**Results for films that contain magnesium: surface energy and mean nearest-neighbour distance**

Calculations with r2SCAN+D3(BJ) in the unnamed code were made for 9 films that contain magnesium, and the surface energy and mean nearest-neighbour distance obtained from them are listed below.

```
crystal	crystal structure	film	surface energy (J/m²)	mean nearest-neighbour distance (Å)
MgMoN2(11-20)	P6_3/mmc	5.8 Å	3.79	1.98
Mg3N2(11-20)	R-3c	10.8 Å	1.98	2.04
MgTiO3(11-20)	R3c	7.6 Å	1.82	1.87
Mg3RuC4(100)	Immm	8.5 Å	1.61	1.79
MgGeN2(11-20)	P3m1	6.5 Å	1.48	1.84
MgZn2N2(10-11)	P-3m1	5.1 Å	1.35	2.06
Mg2SnS3(10-10)	P-3m1	13.1 Å	0.87	2.49
Li2Mg(100)	Cmcm	9.8 Å	0.74	2.84
MgHgTe2(110)	I-42d	9.1 Å	0.36	2.75
```

The highest surface energy in the table was that of MgMoN2(11-20), 3.79 J/m², and the lowest was that of MgHgTe2(110), 0.36 J/m². In most cases, a crystal with a higher surface energy than another had a smaller mean nearest-neighbour distance. One exception was MgMoN2(11-20): its surface energy was higher than that of Mg3RuC4(100) (3.79 J/m² against 1.61 J/m²), yet its mean nearest-neighbour distance, 1.98 Å, was larger than the 1.79 Å of Mg3RuC4(100). For the 4 crystals that contain nitrogen, the mean surface energy was 2.15 J/m². For the rest of the table it was 1.08 J/m².